## Computed minimum direct gap, static permittivity, mean nearest-neighbour distance and refractive index for crystals that contain lithium

Here are 6 crystals that contain lithium, each with its minimum direct gap, static permittivity, mean nearest-neighbour distance and refractive index. The numbers come from calculations with r2SCAN, run in the unnamed plane-wave code.

<table>
<tr><th>crystal</th><th>structure</th><th>minimum direct gap (eV)</th><th>static relative permittivity</th><th>mean nearest-neighbour distance (Å)</th><th>long-wavelength refractive index</th></tr>
<tr><td>LiAl3As2Se2</td><td>P-4m2</td><td>2.263</td><td>8.4</td><td>2.448</td><td>2.47</td></tr>
<tr><td>K2Li2GeSe4</td><td>Fddd</td><td>1.917</td><td>11.6</td><td>2.618</td><td>2.15</td></tr>
<tr><td>Li2CdSnS4</td><td>Pmn2_1</td><td>2.465</td><td>7.5</td><td>2.424</td><td>2.14</td></tr>
<tr><td>Cs2LiYCl6</td><td>Fm-3m</td><td>5.463</td><td>9.4</td><td>2.834</td><td>1.68</td></tr>
<tr><td>Cs2LiLaCl6</td><td>Fm-3m</td><td>5.194</td><td>10.0</td><td>2.850</td><td>1.67</td></tr>
<tr><td>Li2O</td><td>antifluorite</td><td>6.203</td><td>7.0</td><td>1.980</td><td>1.65</td></tr>
</table>

The mean nearest-neighbour distance spans a range from 1.980 Å for Li2O to 2.850 Å for Cs2LiLaCl6. Look down the table, and a pattern appears. A higher static permittivity generally goes with a larger mean nearest-neighbour distance. Compare K2Li2GeSe4 with Cs2LiYCl6. The static permittivity is 11.6 for K2Li2GeSe4 and 9.4 for Cs2LiYCl6. The mean nearest-neighbour distance is 2.618 Å for K2Li2GeSe4 and 2.834 Å for Cs2LiYCl6. So K2Li2GeSe4 has the higher static permittivity but the smaller mean nearest-neighbour distance.